### The Fermi velocity, bulk modulus and elastic constant C44 of crystals that contain platinum

I ran PBEsol calculations in VASP 6.6.1 for 14 crystals that contain platinum, and the table collects the resulting Fermi velocity, bulk modulus and elastic constant C44. A calculation of this kind cannot settle whether every crystal here can be made, and a few of them exist only on paper.

```
crystal                mean Fermi velocity (×10⁵ m/s)  bulk modulus (GPa)  C44 (GPa)
Cd2Pt (antifluorite)                           10.518                  98      15.91
MnPtSb (half-Heusler)                           7.773                 131      41.91
Al2Pt (P4/mmm)                                  7.963                 134      57.21
AlCuPt2 (P3m1)                                  6.160                 205      59.05
LiAgPtSn (F-43m)                               10.383                 115      59.80
LiZnPtSn (F-43m)                                9.858                 109      60.26
Ti2VPt (Heusler)                                2.668                 183      64.07
Pt3Ge (Cu3Au type)                              3.235                 240      65.12
TiAlCuPt (F-43m)                                2.594                 180      99.62
LiAl2Pt (Heusler)                              10.006                 134     112.23
InPt2Ir (P4/mmm)                                4.739                 247     120.59
Co3Pt (Cu3Au type)                              3.291                 236     164.43
NbCo2Pt (P4/mmm)                                3.058                 267     183.32
Mn3Pt (Cu3Au type)                              3.488                 293     249.07
```

- If I sort the table by elastic constant C44, Mn3Pt comes out on top at 249.07 GPa and Cd2Pt at the bottom at 15.91 GPa.
- The bulk modulus and the elastic constant C44 largely move in step: the higher the one, the higher the other, as a rule.
- The rule does not hold for AlCuPt2 compared with LiAl2Pt. Its bulk modulus is higher (205 GPa versus 134 GPa), but its elastic constant C44 is lower (59.05 GPa versus 112.23 GPa).
- Nearly equal bulk moduli need not mean similar elastic constants C44. Pt3Ge has 240 GPa and 65.12 GPa, Co3Pt has 236 GPa and 164.43 GPa.